We calculated volume per atom and maximum zone-centre phonon frequency without LO shift for 13 crystals of space group Pm. The method was PET-OMAD-S+D3(BJ). The program was UPET. The results are listed below.

```
crystal      volume per atom (Å³)  max. phonon at Γ, no LO shift (cm⁻¹)
Si2GePbO8                   9.537                                   880
Si7PbC8                    10.982                                   939
TiSiGeN4                   11.827                                   966
HfSiGeN4                   12.271                                   992
AlGa2BiN4                  12.685                                   697
Ta3VO10                    13.013                                   947
WSnO5                      13.294                                   882
CrMoO6                     14.156                                  1043
GeSn5N8                    15.132                                   822
W2Mo2TeSe7                 19.298                                   354
MoTeSe                     20.999                                   325
In6SbAs4P                  27.818                                   317
BiSb3Te4Se2                28.456                                   172
```

The volume per atom ranges from 9.537 Å³ for Si2GePbO8 to 28.456 Å³ for BiSb3Te4Se2. The volumes per atom mostly run against the maximum zone-centre phonon frequencies without LO shift. A crystal with a higher maximum zone-centre phonon frequency without LO shift usually has a smaller volume per atom. CrMoO6 and Si2GePbO8 are one exception to this. The maximum zone-centre phonon frequency without LO shift of CrMoO6 is higher (1043 cm⁻¹ against 880 cm⁻¹). Its volume per atom is larger (14.156 Å³ against 9.537 Å³).